### Silicon vacancies compared by maximum shift of a host atom and outward shift of the neighbours

We calculated the maximum shift of a host atom and outward shift of the neighbours of 18 silicon vacancies with r2SCAN, running the calculations in VASP 6.6.1. The table gathers the results.

```json
[
  {"crystal": "HfSi2", "crystal structure": "Cmcm", "defect": "Si vacancy (next to 4 Hf and 4 Si), cell of 29 atoms", "max. shift of a host atom (Å)": 0.1, "mean outward shift of neighbours (Å)": 0.005},
  {"crystal": "Zr3HfSi4S4", "crystal structure": "I4mm", "defect": "Si vacancy, cell of 23 atoms", "max. shift of a host atom (Å)": 0.1, "mean outward shift of neighbours (Å)": 0.005},
  {"crystal": "ZrTaSi2", "crystal structure": "R-3m", "defect": "Si vacancy, cell of 27 atoms", "max. shift of a host atom (Å)": 0.1, "mean outward shift of neighbours (Å)": 0.059},
  {"crystal": "TaW2MoSi8", "crystal structure": "P2/m", "defect": "Si vacancy (next to 1 Mo, 5 Si, 2 Ta and 2 W), cell of 23 atoms", "max. shift of a host atom (Å)": 0.1, "mean outward shift of neighbours (Å)": 0.015},
  {"crystal": "Si5C3", "crystal structure": "P-43m", "defect": "Si vacancy (next to 4 Si), cell of 31 atoms", "max. shift of a host atom (Å)": 0.1, "mean outward shift of neighbours (Å)": -0.115},
  {"crystal": "W3MoSi7Ge", "crystal structure": "Pm", "defect": "Si vacancy (site 2 of 7), cell of 23 atoms", "max. shift of a host atom (Å)": 0.2, "mean outward shift of neighbours (Å)": -0.024},
  {"crystal": "Mn3Si", "crystal structure": "Fm-3m", "defect": "Si vacancy, cell of 31 atoms", "max. shift of a host atom (Å)": 0.2, "mean outward shift of neighbours (Å)": -0.159},
  {"crystal": "W2MoSi5Ge", "crystal structure": "Cm", "defect": "Si vacancy (next to 3 Ge, 1 Mo, 2 Si and 4 W), cell of 26 atoms", "max. shift of a host atom (Å)": 0.2, "mean outward shift of neighbours (Å)": -0.012},
  {"crystal": "SrSiO3", "crystal structure": "cubic perovskite", "defect": "Si vacancy, cell of 39 atoms", "max. shift of a host atom (Å)": 0.2, "mean outward shift of neighbours (Å)": 0.197},
  {"crystal": "Si4Ge3", "crystal structure": "Cm", "defect": "Si vacancy (site 2 of 8), cell of 27 atoms", "max. shift of a host atom (Å)": 0.2, "mean outward shift of neighbours (Å)": -0.154},
  {"crystal": "SrAuSi3", "crystal structure": "I4mm", "defect": "Si vacancy (5-fold site), cell of 24 atoms", "max. shift of a host atom (Å)": 0.3, "mean outward shift of neighbours (Å)": 0.220},
  {"crystal": "SiC", "crystal structure": "P3m1", "defect": "Si vacancy (site 2 of 5), cell of 39 atoms", "max. shift of a host atom (Å)": 0.3, "mean outward shift of neighbours (Å)": 0.260},
  {"crystal": "SiGe2", "crystal structure": "P3m1", "defect": "Si vacancy (site 2 of 2), cell of 23 atoms", "max. shift of a host atom (Å)": 0.3, "mean outward shift of neighbours (Å)": -0.089},
  {"crystal": "Si7Ge2C3", "crystal structure": "Cm", "defect": "Si vacancy (site 7 of 7), cell of 35 atoms", "max. shift of a host atom (Å)": 0.4, "mean outward shift of neighbours (Å)": 0.342},
  {"crystal": "SiSn", "crystal structure": "Imm2", "defect": "Si vacancy (site 1 of 3), cell of 29 atoms", "max. shift of a host atom (Å)": 0.4, "mean outward shift of neighbours (Å)": -0.198},
  {"crystal": "Sr3CaSi8", "crystal structure": "R32", "defect": "Si vacancy (site 2 of 2), cell of 23 atoms", "max. shift of a host atom (Å)": 0.4, "mean outward shift of neighbours (Å)": -0.028},
  {"crystal": "BaSi2", "crystal structure": "P4_332", "defect": "Si vacancy, cell of 23 atoms", "max. shift of a host atom (Å)": 0.5, "mean outward shift of neighbours (Å)": 0.107},
  {"crystal": "Si4GeC3", "crystal structure": "Amm2", "defect": "Si vacancy (next to 3 C), cell of 31 atoms", "max. shift of a host atom (Å)": 1.8, "mean outward shift of neighbours (Å)": 0.079}
]
```

Scanning the outward shift of the neighbours column, you will find the largest value for the Si vacancy in Si7Ge2C3, at 0.342 Å, and the smallest for the Si vacancy in SiSn, at -0.198 Å. Plotting maximum shift of a host atom against outward shift of the neighbours for these crystals would give no clear trend. If we take only the crystals that contain carbon, there are 4 of them, and their mean outward shift of the neighbours is 0.142 Å. The remaining ones come to -0.004 Å.